This table reports the surface energy and band gap of 8 films with (110) faces, calculated with PBEsol+D3 using SIESTA.

```
crystal        crystal structure    film  surface energy (J/m²)  band gap (eV)
In2Ge2O7(110)               C2/m   5.3 Å                    1.3            1.5
ZnO(110)             zinc blende   8.1 Å                    1.6            1.5
RbI(110)               CsCl type  15.4 Å                    0.3            3.3
GaCuSe2(110)               I-42d   4.0 Å                    0.6            2.0
Sn2IF3(110)                 Cmcm   8.1 Å                    0.3            2.8
AlAs(110)            zinc blende  22.3 Å                    1.0            0.9
K2Zn6O7(110)            P4_2/mnm   7.7 Å                    1.5            0.0
RbCl(110)              CsCl type  16.5 Å                    0.4            4.7
```

- Moving to entries with a larger band gap, one usually finds that the surface energy is lower.
- An exception is ZnO(110): its band gap (1.5 eV) is larger than that of AlAs(110) (0.9 eV), yet its surface energy, 1.6 J/m², is higher than that of AlAs(110) (1.0 J/m²).
- Of all entries, K2Zn6O7(110) has the smallest band gap at 0.0 eV, whereas RbCl(110) reaches 4.7 eV, the largest band gap listed.